**Table of volume per atom, minimum direct gap and effective hole mass for crystals of three elements**

Using SIESTA 5.4.2 at the PW91 level, we calculated the volume per atom, minimum direct gap and effective hole mass of 6 crystals of three elements. The results are tabulated below.

| crystal | volume per atom (Å³) | minimum direct gap (eV) | hole mass (mₑ) |
|---|---|---|---|
| GaAlP2 (R3m) | 21.23 | 1.695 | 0.249 |
| B7Sb4P3 (R3m) | 15.83 | 0.752 | 0.267 |
| Pb6SeS5 (P-6m2) | 33.84 | 1.364 | 0.302 |
| MgZn2O3 (P6_3mc) | 12.20 | 1.492 | 0.696 |
| LaScO3 (I4/mcm) | 13.36 | 3.307 | 0.803 |
| TiRuO3 (R3c) | 10.44 | 0.452 | 0.904 |

As a rule, though not in every case, the effective hole mass is smaller where the volume per atom is larger. Compare Pb6SeS5 with GaAlP2: the former has the larger volume per atom, at 33.84 Å³ against 21.23 Å³, but its effective hole mass of 0.302 mₑ is larger than the 0.249 mₑ of GaAlP2. The 3 crystals that contain oxygen have a mean volume per atom of 12.00 Å³, compared with 23.63 Å³ for the rest.